The following table covers 12 crystals that contain hafnium and gives their Fermi velocity, c-axis Drude plasma energy and mean nearest-neighbour distance as calculated with PBEsol in GPAW 26.7.0. The mean atomic mass column reflects the formula of each crystal, not a computed value.

```
crystal	structure	mean atomic mass (u)	mean Fermi velocity (×10⁵ m/s)	c-axis Drude plasma energy (eV)	mean nearest-neighbour distance (Å)
Hf2Au	I4/mmm	184.65	4.928	3.5	2.95
Hf2C	R-3m	123.00	3.880	3.7	2.26
HfMoSi	P3m1	100.84	4.105	3.6	2.53
HfTaCN	P3m1	96.36	5.005	5.0	2.22
HfTaCN	P4/mmm	96.36	9.051	8.1	2.23
HfTaCN	R3m	96.36	7.805	5.6	2.22
Hf2CO	R-3m	96.25	7.247	3.9	2.26
ZrHfCO	P4/mmm	74.43	7.692	7.1	2.28
ZrHfCN	P3m1	73.93	5.103	5.6	2.29
ZrHfC2	R-3m	73.43	5.779	3.3	2.32
HfTiSi2	P4/mmm	70.63	3.252	2.4	2.60
HfTiCN	P3m1	63.09	4.073	5.6	2.19
```

A higher c-axis Drude plasma energy usually goes with a smaller mean nearest-neighbour distance in this set. The trend fails for ZrHfCO against HfTaCN (P3m1): ZrHfCO leads in c-axis Drude plasma energy (7.1 eV against 5.0 eV), but its mean nearest-neighbour distance is larger (2.28 Å against 2.22 Å). The pair of HfTaCN (P4/mmm) and HfTiCN likewise runs against the trend. Although HfTaCN (P4/mmm) has a higher c-axis Drude plasma energy (8.1 eV, against 5.6 eV), its mean nearest-neighbour distance is larger, at 2.23 Å compared with 2.19 Å for HfTiCN.